For 9 sheets that contain titanium I calculated the work function and layer spacing with LDA, using CP2K, and collected the results below.

<table>
<tr><th>crystal</th><th>form</th><th>work function (eV)</th><th>layer spacing (Å)</th></tr>
<tr><td>TiS2</td><td>4 layers</td><td>5.940</td><td>5.46</td></tr>
<tr><td>TiMoS4</td><td>2 layers</td><td>6.283</td><td>5.76</td></tr>
<tr><td>TiSnSe2S2</td><td>2 layers</td><td>6.004</td><td>5.80</td></tr>
<tr><td>TiSe2</td><td>4 layers</td><td>5.469</td><td>5.89</td></tr>
<tr><td>TiSnSe4</td><td>2 layers</td><td>5.825</td><td>5.94</td></tr>
<tr><td>Ti2Te2C</td><td>2 layers</td><td>4.632</td><td>6.44</td></tr>
<tr><td>TiTe2</td><td>turned 180°, Te over a deeper Te</td><td>5.078</td><td>6.68</td></tr>
<tr><td>TiTeSe</td><td>parallel, Se over Te</td><td>5.069</td><td>6.92</td></tr>
<tr><td>TiBrO</td><td>2 layers</td><td>5.138</td><td>7.71</td></tr>
</table>

There is a rough inverse trend. A larger work function usually comes with a smaller layer spacing. Compare TiBrO and Ti2Te2C: TiBrO has a work function of 5.138 eV and Ti2Te2C one of 4.632 eV, so TiBrO has the larger work function. Its layer spacing is larger, though: 7.71 Å for TiBrO, 6.44 Å for Ti2Te2C. Splitting the table: 3 crystals contain sulfur, and their mean layer spacing is 5.67 Å, against 6.60 Å for the remaining ones. Of all the crystals here, TiS2 has the smallest layer spacing, 5.46 Å, and TiBrO the largest, 7.71 Å.